# Values of band gap and lattice parameter a in crystals of space group P31m that contain sulfur

This entry gives the calculated band gap and lattice parameter a for 6 crystals of space group P31m that contain sulfur, obtained with LDA in VASP 6.6.1. Unlike the other columns, the mean atomic mass follows directly from the formula, not from the calculations.

| crystal | band gap (eV) | a (Å) | mean atomic mass (u) |
|---|---|---|---|
| Mg6Te2SeS3 | 1.897 | 7.254 | 48.02 |
| Zn6Te3Se2S | 0.377 | 7.029 | 80.42 |
| Cd2Hg3PbSe3S3 | 0.259 | 7.469 | 113.91 |
| Ta3Pb3SeS5 | 0.000 | 5.744 | 116.98 |
| CdHg3Pb2Se3S3 | 0.000 | 7.651 | 121.81 |
| TaPbSeS | 0.000 | 5.792 | 124.80 |

No clear pattern connects the band gaps in this table with the lattice parameters a. No crystal here exceeds CdHg3Pb2Se3S3 in lattice parameter a (7.651 Å), and none falls below Ta3Pb3SeS5 (5.744 Å).

Band gaps calculated with LDA are usually smaller than measured ones.